## Mean nearest-neighbour distance and surface energy for a set of films that contain indium

I run PET-OMat-S calculations in UPET 0.3.1 for 11 films that contain indium, and the table shows the resulting mean nearest-neighbour distance and surface energy.

| crystal | crystal structure | film | mean nearest-neighbour distance (Å) | surface energy (J/m²) |
|---|---|---|---|---|
| InBi(100) | P4/nmm | 14.9 Å | 3.1781 | 0.283 |
| Nb8In(110) | I4/mmm | 6.9 Å | 2.8148 | 2.242 |
| InP(110) | zinc blende | 8.4 Å | 2.5573 | 0.574 |
| InNi(10-10) | P6/mmm | 16.5 Å | 2.6046 | 1.026 |
| AlGaIn2Sb4(010) | Cm | 4.5 Å | 2.7004 | 0.347 |
| InCuO2(11-20) | P3m1 | 3.4 Å | 1.9668 | 0.448 |
| AlIn2As3(11-20) | P3m1 | 4.2 Å | 2.5287 | 0.408 |
| Li3In2(10-11) | R-3m | 7.8 Å | 2.8805 | 0.660 |
| InAs(110) | zinc blende | 10.9 Å | 2.6665 | 0.451 |
| In4AsP2N(11-20) | R3m | 4.0 Å | 2.3762 | 0.336 |
| MgIn3(100) | I4/mmm | 4.6 Å | 3.2335 | 0.481 |

The mean nearest-neighbour distance tells you little about the surface energy here. The two show no clear link in this table.